Using MACE 0.3.16 at the MACE-MPA-0 level, we obtain the Debye temperature and Young's modulus for 8 crystals of space group P2/c. The table below summarizes them.

\begin{tabular}{lrr}
\hline
crystal & elastic Debye temperature (K) & Young's modulus (GPa) \\
\hline
YSc4GaN6 & 683.71 & 273 \\
ReMoB2 & 536.91 & 401 \\
ScNbO4 & 529.95 & 163 \\
TaGaO4 & 479.34 & 213 \\
YNbO4 & 476.67 & 157 \\
LaNbO4 & 404.59 & 132 \\
SnPbP2 & 143.01 & 27 \\
LiAuTe4 & 122.76 & 23 \\
\hline
\end{tabular}

The Debye temperature and the Young's modulus largely move together: where the Debye temperature is higher, the Young's modulus is usually higher too. One exception concerns YSc4GaN6 and ReMoB2: YSc4GaN6 has the higher Debye temperature, 683.71 K compared with 536.91 K, but its Young's modulus, 273 GPa, is lower than the 401 GPa of ReMoB2. Among these crystals, ReMoB2 has the highest Young's modulus, 401 GPa, and LiAuTe4 the lowest, 23 GPa.